For this screening we calculated the volume per atom and density of 17 crystals that contain oxygen using CHGNet 0.3.0 as implemented in the chgnet package, and the results are collected in the table. Mean atomic masses are included for reference. They come from the formulas, not from the calculations.

| crystal | structure | volume per atom (Å³) | density (g/cm³) | mean atomic mass (u) |
|---|---|---|---|---|
| Sr2HfSnO6 | P4/mmm | 14.082 | 6.70 | 56.8 |
| NaLaTaRuO6 | F-43m | 12.698 | 7.06 | 54.0 |
| SrSnO3 | cubic perovskite | 13.931 | 6.06 | 50.9 |
| LuPb2SbO6 | P4/mmm | 14.627 | 9.16 | 80.7 |
| BaLaPbPO6 | F-43m | 14.040 | 7.22 | 61.0 |
| TaNbO4 | Cmmm | 12.169 | 7.68 | 56.3 |
| CuO | P4_2/mmc | 11.116 | 5.94 | 39.8 |
| Ta3NbN4O4 | Cm | 13.819 | 7.57 | 63.0 |
| Ba2TaBiO6 | R-3 | 16.296 | 7.75 | 76.1 |
| ZnCoO2 | Cm | 12.363 | 5.25 | 39.1 |
| BaCaZr2O6 | P4/mmm | 14.897 | 5.08 | 45.6 |
| BaSrZrHfO6 | R-3m | 14.827 | 6.62 | 59.1 |
| LiTi8O13 | R-3 | 11.127 | 4.06 | 27.2 |
| LaTiNO2 | Pmma | 12.439 | 6.21 | 46.6 |
| TaO2F | P4/mmm | 15.559 | 6.19 | 58.0 |
| MgZn2Be2O5 | Cm | 9.921 | 4.24 | 25.3 |
| SnSiO4 | P-42_1m | 10.146 | 5.75 | 35.1 |

- The density spans from 4.06 g/cm³ for LiTi8O13 up to 9.16 g/cm³ for LuPb2SbO6.
- There is a general tendency for a higher density to come with a higher mean atomic mass, with some exceptions.
- An exception to this trend shows up with BaSrZrHfO6 and TaNbO4. Although BaSrZrHfO6 has the higher mean atomic mass of the two (59.1 u against 56.3 u), its density is lower, at 6.62 g/cm³ against 7.68 g/cm³.
- BaSrZrHfO6 is the less dense of the two even though its atoms are heavier. The reason is that they take up more room, with a volume per atom of 14.827 Å³ against 12.169 Å³ for TaNbO4.
- The 5 crystals that contain tantalum have a mean density of 7.25 g/cm³, compared with 6.02 g/cm³ for the rest.